## Computed values of volume per atom, density of states near the Fermi level and band gap for crystals that contain tellurium

This table holds calculated volume per atom, density of states near the Fermi level and band gap for 6 crystals that contain tellurium. I ran the calculations in GPAW 26.7.0 at the r2SCAN level.

| crystal | structure | volume per atom (Å³) | DOS within 0.2 eV of the Fermi level (states/eV per atom) | band gap (eV) |
|---|---|---|---|---|
| Cs4Si3Te3 | Fmm2 | 43.2 | 0.300 | 0.00 |
| CdAu2GeTe4 | I-42m | 31.5 | 0.068 | 0.00 |
| Y2SbTe2S | P-3m1 | 28.1 | 0.536 | 0.00 |
| ZnCdTe2 | R-3m | 25.6 | 0.390 | 0.00 |
| SbAs2Te2S | P-3m1 | 24.9 | 0.462 | 0.00 |
| Cr2SbTe | P-6m2 | 22.2 | 0.285 | 0.00 |

I see no clear relation between the density of states near the Fermi level and the volume per atom in this table. The volume per atom ranges from 22.2 Å³ for Cr2SbTe to 43.2 Å³ for Cs4Si3Te3. For the crystals that contain antimony, 3 in all, the volume per atom averages 25.1 Å³, while the others average 33.4 Å³. Whether all of these crystals can actually be made is not settled by calculations like these, and some exist only on paper.